Calculated maximum zone-centre phonon frequency without LO shift, minimum optical phonon frequency and density of states near the Fermi level of crystals of three elements

For 12 crystals of three elements, the table gives maximum zone-centre phonon frequency without LO shift, minimum optical phonon frequency and density of states near the Fermi level. The values come from PBEsol calculations that I run in GPAW 26.7.0.

| crystal | structure | max. phonon at Γ, no LO shift (cm⁻¹) | min. optical phonon at Γ (cm⁻¹) | DOS within 0.2 eV of the Fermi level (states/eV per atom) |
|---|---|---|---|---|
| Ta3AlC | Pm-3m | 714.75 | 132.83 | 1.32 |
| ZrNbC2 | P4/mmm | 630.20 | 221.98 | 0.31 |
| HfTiN2 | P4/mmm | 585.40 | 206.26 | 0.39 |
| ZrVN2 | R-3m | 578.27 | 167.21 | 0.48 |
| LiGaPd2 | Heusler | 424.62 | 146.05 | 0.44 |
| YRu2Si2 | I4/mmm | 403.45 | 141.77 | 0.52 |
| Al4CuRu | I422 | 370.14 | 148.59 | 0.50 |
| Al2CoPt | Heusler | 332.01 | 165.40 | 0.43 |
| PtWMo2 | P4/mmm | 234.39 | 126.62 | 0.81 |
| MgCuSb | half-Heusler | 219.43 | 166.67 | 0.14 |
| MnPtSb | half-Heusler | 182.70 | 169.22 | 0.26 |
| GeBiTe2 | P2/m | 119.67 | −92.50 | 0.50 |

I see a tendency for the minimum optical phonon frequency to be lower in crystals whose density of states near the Fermi level is higher. Against this tendency, HfTiN2 has a higher density of states near the Fermi level than MgCuSb (0.39 states/eV per atom against 0.14 states/eV per atom) and yet a higher minimum optical phonon frequency (206.26 cm⁻¹ against 166.67 cm⁻¹). Of the crystals in the table, 3 contain aluminium. Their mean density of states near the Fermi level is 0.75 states/eV per atom, against 0.43 states/eV per atom for the others.

A negative phonon frequency in this table stands for an imaginary frequency. It indicates that the structure does not remain stable in this form.